Calculations with CP2K 2026.2 at the PBEsol level yielded the density, formation energy and mean nearest-neighbour distance reported below for 8 crystals that contain carbon.

| crystal | density (g/cm³) | formation energy (eV/atom) | mean nearest-neighbour distance (Å) |
|---|---|---|---|
| SiCO4 (F222) | 2.7 | -1.686 | 1.46 |
| CaMnC2O6 (R-3) | 3.2 | -1.900 | 1.49 |
| Nb3Si4Ge2C5 (Cm) | 5.7 | 0.050 | 1.98 |
| Si2GeC (R3m) | 3.9 | 0.383 | 2.04 |
| VMoC2 (P-3m1) | 7.3 | -0.143 | 2.13 |
| Si5Ge2SnC2 (R3m) | 4.1 | 0.514 | 2.13 |
| Si3Ge3Pb2C2 (R3m) | 6.2 | 0.537 | 2.22 |
| HfSiSnC (P3m1) | 7.4 | 0.679 | 2.28 |

The mean nearest-neighbour distance and the formation energy tend to increase together, so that crystals whose mean nearest-neighbour distance is larger mostly show a higher formation energy. For VMoC2 and Si2GeC the tendency does not hold. With 2.13 Å, the mean nearest-neighbour distance of VMoC2 is larger than the 2.04 Å of Si2GeC, yet its formation energy, -0.143 eV/atom, is lower than 0.383 eV/atom. Of all entries, HfSiSnC shows the highest formation energy, 0.679 eV/atom, and CaMnC2O6 the lowest, -1.900 eV/atom. The 4 crystals that contain germanium have a mean formation energy of 0.371 eV/atom, while the remaining ones average -0.762 eV/atom.